### Films that contain tellurium: minimum direct gap and ionisation energy

For 7 films that contain tellurium, I computed the minimum direct gap and ionisation energy with GPAW 26.7.0 at the rSCAN level, and the results are collected in the following table. I took the structures from an earlier relaxation with PBE.

```
crystal           crystal structure    film  minimum direct gap (eV)  ionisation energy (eV)
Cd2TeS(11-20)                   R3m   6.7 Å                     1.80                   5.841
ZnCd3Te2Se2(010)                 Cm   8.9 Å                     1.77                   5.806
ZnTe(110)               zinc blende  10.9 Å                     2.05                   5.518
BeTe(10-10)                wurtzite  13.8 Å                     2.67                   5.479
GaCuTe2(11-20)                 R-3m   4.0 Å                     1.70                   5.418
Te5Se(100)                       P2  11.6 Å                     0.62                   5.268
Ge2TeS(010)                      Cm   4.0 Å                     1.45                   5.268
```

As a tendency, the minimum direct gap and the ionisation energy rise together: the crystals whose minimum direct gap is larger are mostly those whose ionisation energy is higher. The tendency does not hold for BeTe(10-10) and Cd2TeS(11-20). The minimum direct gap is 2.67 eV for BeTe(10-10) and 1.80 eV for Cd2TeS(11-20), so it is larger for BeTe(10-10), whereas the ionisation energy of BeTe(10-10) (5.479 eV) is lower than that of Cd2TeS(11-20) (5.841 eV).